Computed substitution energy, change in volume per atom and distance to the site's neighbours for point defects in crystals that contain aluminium

For 13 point defects in crystals that contain aluminium, the table gives substitution energy, change in volume per atom and distance to the site's neighbours as calculated with MACE-MPA-0+D3(BJ) in MACE.

```json
[
  {"crystal": "AlAgS2", "crystal structure": "P3m1", "defect": "Hg-doped, cell of 36 atoms", "substitution energy (eV)": 3.349, "change in volume (%)": 2.62, "mean distance to neighbours (Å)": 2.803},
  {"crystal": "InAlSb2", "crystal structure": "P-4m2", "defect": "Ga-doped, −2.25% biaxial strain in the (001) plane, cell of 32 atoms", "substitution energy (eV)": -0.054, "change in volume (%)": 0.02, "mean distance to neighbours (Å)": 2.658},
  {"crystal": "Al2Ru", "crystal structure": "Fddd", "defect": "Ir-doped, cell of 48 atoms", "substitution energy (eV)": -0.419, "change in volume (%)": -0.10, "mean distance to neighbours (Å)": 2.639},
  {"crystal": "Al8Se7S", "crystal structure": "P3m1", "defect": "Te-doped, cell of 64 atoms", "substitution energy (eV)": 0.959, "change in volume (%)": 0.67, "mean distance to neighbours (Å)": 2.627},
  {"crystal": "Al3As2P", "crystal structure": "I-4m2", "defect": "Sn-doped, cell of 30 atoms", "substitution energy (eV)": 0.709, "change in volume (%)": 0.51, "mean distance to neighbours (Å)": 2.602},
  {"crystal": "Al4Te2SeS", "crystal structure": "P3m1", "defect": "Zn-doped, cell of 32 atoms", "substitution energy (eV)": 0.447, "change in volume (%)": 0.34, "mean distance to neighbours (Å)": 2.511},
  {"crystal": "AlSe", "crystal structure": "P-6m2", "defect": "P-doped, cell of 32 atoms", "substitution energy (eV)": 1.265, "change in volume (%)": -0.22, "mean distance to neighbours (Å)": 2.312},
  {"crystal": "YSc3Al2N6", "crystal structure": "C2", "defect": "Mg-doped, cell of 36 atoms", "substitution energy (eV)": 0.538, "change in volume (%)": 0.73, "mean distance to neighbours (Å)": 2.268},
  {"crystal": "AlCuO2", "crystal structure": "P6_3/mmc", "defect": "S-doped, cell of 32 atoms", "substitution energy (eV)": 4.523, "change in volume (%)": 4.16, "mean distance to neighbours (Å)": 2.154},
  {"crystal": "InAlN2", "crystal structure": "P3m1", "defect": "O-doped, cell of 36 atoms", "substitution energy (eV)": -2.459, "change in volume (%)": 0.48, "mean distance to neighbours (Å)": 2.110},
  {"crystal": "Al2GaN3", "crystal structure": "I4/mmm", "defect": "C-doped, cell of 30 atoms", "substitution energy (eV)": 2.846, "change in volume (%)": 1.28, "mean distance to neighbours (Å)": 2.050},
  {"crystal": "GaAlN2", "crystal structure": "Pmn2_1", "defect": "O-doped, cell of 32 atoms", "substitution energy (eV)": -1.836, "change in volume (%)": 0.67, "mean distance to neighbours (Å)": 2.020},
  {"crystal": "AlInCdO4", "crystal structure": "R3m", "defect": "Ga-doped, cell of 28 atoms", "substitution energy (eV)": 2.605, "change in volume (%)": 1.17, "mean distance to neighbours (Å)": 1.972}
]
```

In most cases, the change in volume per atom is larger where the substitution energy is higher. Compare P-doped AlSe with O-doped GaAlN2: P-doped AlSe has the higher substitution energy, 1.265 eV against -1.836 eV, and still its change in volume per atom (-0.22 %) is smaller than that of O-doped GaAlN2 (0.67 %). Looking at the substitution energy alone, the range runs from -2.459 eV for O-doped InAlN2 to 4.523 eV for S-doped AlCuO2. All defects here are neutral. Their energies refer to atoms exchanged with the pure elements.